Density, lattice parameter a and band gap in crystals of space group P3m1 that contain sulfur

The table below lists 13 crystals of space group P3m1 that contain sulfur. For each crystal it gives the density, lattice parameter a and band gap. All values were calculated with WC in GPAW 26.7.0.

```
crystal	density (g/cm³)	a (Å)	band gap (eV)
Hg2TeS	7.8	4.39	0.00
CdHgSeS	6.6	4.23	0.00
Hg6SeS5	7.6	4.20	0.00
Cd2Hg2SeS3	6.4	4.19	0.00
CdHg3S4	6.9	4.16	0.00
Mg3HgSe2S2	4.1	4.15	1.11
Mg3CdS4	2.8	4.04	2.18
Zn3Hg3Se2S4	6.4	4.03	0.23
Zn2Hg2SeS3	6.4	3.99	0.00
MgZnCdS3	3.7	3.96	1.60
Zn3CdS4	4.4	3.85	1.48
ScAgS2	4.5	3.76	1.34
AgGaS2	5.4	3.56	0.70
```

Let us start with the lattice parameter a. Hg2TeS has the largest lattice parameter a in the table, at 4.39 Å. AgGaS2 has the smallest, at 3.56 Å. Now compare the lattice parameter a with the band gap. Crystals with a larger lattice parameter a mostly have a smaller band gap. This is a tendency, not a strict rule. Not every crystal follows this trend. Compare Mg3CdS4 with AgGaS2. Mg3CdS4 has the larger lattice parameter a of the two, 4.04 Å against 3.56 Å. Yet its band gap is larger, 2.18 eV against 0.70 eV. The table contains 8 crystals that contain mercury. For these, the mean lattice parameter a comes to 4.17 Å. For all others it comes to 3.83 Å. The lattice parameter a hardly differs between Mg3CdS4 (4.04 Å) and Zn3Hg3Se2S4 (4.03 Å). The band gap differs clearly: 2.18 eV for Mg3CdS4, 0.23 eV for Zn3Hg3Se2S4.

The method WC usually underestimates band gaps. That is, its band gaps are usually smaller than measured ones.